### Computed distance to the site's neighbours, maximum gap near the Fermi level and change in volume per atom of selected silicon-doped crystals

For 8 silicon-doped crystals, the table lists distance to the site's neighbours, maximum gap near the Fermi level and change in volume per atom as calculated at the PBE level in Quantum ESPRESSO.

| crystal | crystal structure | defect | mean distance to neighbours (Å) | max. gap near the Fermi level (eV) | change in volume (%) |
|---|---|---|---|---|---|
| YSc2N3 | Immm | Si-doped, cell of 30 atoms | 2.5558 | 0.2 | 4.37 |
| CaF2 | fluorite | Si-doped, cell of 24 atoms | 2.4690 | 4.7 | 2.34 |
| Ge3N4 | I-43d | Si-doped, cell of 28 atoms | 2.1590 | 1.1 | 7.20 |
| Al2O3 | R-3c | Si-doped, cell of 40 atoms | 2.0535 | 4.2 | 1.39 |
| AlGa2InO6 | R3 | Si-doped, cell of 40 atoms | 1.8378 | 2.3 | 0.20 |
| HfO2 | P4_2/nmc | Si-doped, −3% biaxial strain in the (001) plane, cell of 24 atoms | 1.6950 | 4.0 | -1.99 |
| Hf3TiO8 | P-43m | Si-doped, cell of 48 atoms | 1.6854 | 3.4 | -0.61 |
| CsBe2BO3F2 | R32 | Si-doped, cell of 36 atoms | 1.6390 | 2.4 | 2.16 |

I see a general tendency for distance to the site's neighbours and change in volume per atom to increase together. Si-doped AlGa2InO6 and Si-doped CsBe2BO3F2 go against this: Si-doped AlGa2InO6 has the larger distance to the site's neighbours of the two (1.8378 Å against 1.6390 Å), yet its change in volume per atom is smaller (0.20 % against 2.16 %). Averaged over the 5 crystals that contain oxygen, the change in volume per atom is 0.23 %. For the rest it is 4.64 %.